For each of 6 crystals of space group P2_1/m that contain silicon, the table gives lattice parameter c, lattice parameter b and density of states near the Fermi level. These are PBEsol results obtained with SIESTA.

```
crystal	c (Å)	b (Å)	DOS within 0.2 eV of the Fermi level (states/eV per atom)
ZrTiSiGe	7.3156	3.71	0.372
NiRuSiGe	6.2654	3.03	0.363
TiTaSi2	6.4320	3.69	0.513
ZrTiSi2	6.7452	3.70	0.289
TiVSi2	6.2259	3.63	0.660
HfTiSi2	6.6834	3.69	0.269
```

The table shows a tendency toward a larger lattice parameter b in crystals with a larger lattice parameter c. Against the tendency: lattice parameter c 6.2654 Å for NiRuSiGe and 6.2259 Å for TiVSi2, lattice parameter b 3.03 Å and 3.63 Å. The lattice parameter b of NiRuSiGe is thus smaller despite its larger lattice parameter c. The lattice parameter b of ZrTiSiGe, 3.71 Å, is the largest in the table. That of NiRuSiGe, 3.03 Å, is the smallest.